# Computed elastic constant C33, volume per atom and bulk modulus of crystals of three elements

Here are 10 crystals of three elements with their elastic constant C33, volume per atom and bulk modulus, calculated with r2SCAN using the unnamed plane-wave code.

```
crystal           C33 (GPa)  volume per atom (Å³)  bulk modulus (GPa)
SrCaTe2 (P4/mmm)       86.3                35.207               37.22
InAuTe2 (I-42d)        61.3                33.362               48.83
MgSiO3 (R3c)          409.5                 8.362              243.47
HfWSi (P3m1)          259.4                17.772              161.45
Cu4GeTe5 (R-3m)       105.8                21.412               72.59
CoPtH6 (R-3)          116.0                 7.130               56.15
GaAlN2 (P4/mmm)       409.8                 8.834              261.31
In2SbP (P-4m2)         78.2                30.239               53.50
AgRhIr2 (P3m1)        384.0                14.759              246.25
LuB2C2 (P4/mbm)       247.1                 9.688              192.61
```

- In terms of bulk modulus, the range runs from 37.22 GPa for SrCaTe2 up to 261.31 GPa for GaAlN2.
- Crystals with a higher elastic constant C33 mostly have a higher bulk modulus as well, though not in every case.
- Compare SrCaTe2 with InAuTe2. The elastic constant C33 of SrCaTe2 is higher (86.3 GPa against 61.3 GPa), and still its bulk modulus of 37.22 GPa is lower than that of InAuTe2, which is 48.83 GPa.
- Averaged over the 3 crystals that contain tellurium, the bulk modulus comes to 52.88 GPa. For the rest it is 173.53 GPa.